The table lists volume per atom, formation energy and minimum direct gap for 10 crystals that contain tellurium, calculated with PBEsol in VASP.

```
crystal	structure	volume per atom (Å³)	formation energy (eV/atom)	minimum direct gap (eV)
SrTe2C2N2	C2/c	23.017	-0.11	2.24
AlCd2AuTe4	I-42m	31.783	-0.30	0.39
Cd3HgTe4	Cm	34.309	-0.31	0.22
MgPb4Te3Se2	I-4m2	38.495	-0.34	0.64
Mg3Zn5Te8	Pm	29.903	-0.54	1.48
Zn4TeSe3	P-43m	23.762	-0.58	0.99
Mg5Cd3Te8	P222	33.690	-0.65	1.62
Mg4TeSeS2	Cm	25.800	-1.19	1.91
Cs2CdTe2O6	R-3m	19.904	-1.38	3.66
Rb2TeO3	C2/m	23.114	-1.53	3.65
```

In most cases a larger volume per atom comes with a smaller minimum direct gap. Mg5Cd3Te8 and Zn4TeSe3 run against this: Mg5Cd3Te8 has the larger volume per atom (33.690 Å³ against 23.762 Å³), yet its minimum direct gap is larger, 1.62 eV against 0.99 eV. A similar volume per atom does not ensure a similar minimum direct gap: Cd3HgTe4 and Mg5Cd3Te8 have 34.309 Å³ and 33.690 Å³, yet 0.22 eV and 1.62 eV.